For 6 crystals that contain selenium we compute the band gap and effective electron mass with optB88-vdW, using SIESTA, and collect the results in the table below. The crystal structures used here come from an earlier relaxation with rev-vdW-DF2.

```
crystal      structure  band gap (eV)  electron mass (mₑ)
Sc2Ge2Se5        P-3m1          0.958               0.280
Ge4Se3S         Pmc2_1          0.839               0.250
WMo3Te2Se6        P3m1          0.662               0.810
W4Te7Se           P3m1          0.535               0.540
Mo4Te7Se          P3m1          0.399               0.848
Sc3BiTe4Se2        R3m          0.386               0.741
```

- A larger effective electron mass tends to go with a smaller band gap in this table.
- One exception concerns Sc2Ge2Se5 and Ge4Se3S: Sc2Ge2Se5 has the larger effective electron mass, 0.280 mₑ compared with 0.250 mₑ, but its band gap, 0.958 eV, is larger than the 0.839 eV of Ge4Se3S.
- Sc2Ge2Se5 shows the largest band gap in the table (0.958 eV), while Sc3BiTe4Se2 shows the smallest (0.386 eV).